**Crystals of space group P-3m1 that contain silicon and their calculated mean nearest-neighbour distance and density**

Using UPET at the PET-OMAD-S level, the mean nearest-neighbour distance and density were computed for 10 crystals of space group P-3m1 that contain silicon, and the table below reports them. Unlike the other columns, the mean atomic mass comes from the formula of each crystal rather than from the calculations.

```
crystal   mean nearest-neighbour distance (Å)  density (g/cm³)  mean atomic mass (u)
Tl2PdSi2                                 2.60              8.9                114.27
In2PdSi2                                 2.57              6.5                 78.45
Ta3SiGe2                                 2.56             11.5                119.37
Ga2PdSi2                                 2.48              5.8                 60.41
Al2PdSi2                                 2.47              4.3                 43.31
Si5Sn                                    2.39              3.2                 43.19
Si2Ge                                    2.37              3.4                 42.93
Co2PdSi6                                 2.29              5.4                 43.64
Si3C                                     2.02              2.8                 24.07
HfSiO4                                   1.74              3.4                 45.10
```

The two properties tend to move together: where the density is higher, the mean nearest-neighbour distance is usually larger too. The comparison between Co2PdSi6 and Si5Sn departs from this pattern, since Co2PdSi6 has the higher density, 5.4 g/cm³ against 3.2 g/cm³, while its mean nearest-neighbour distance is smaller, 2.29 Å against 2.39 Å. Looking at the mean nearest-neighbour distance column, Tl2PdSi2 stands at the top with 2.60 Å, whereas HfSiO4, at 1.74 Å, has the smallest mean nearest-neighbour distance of the table.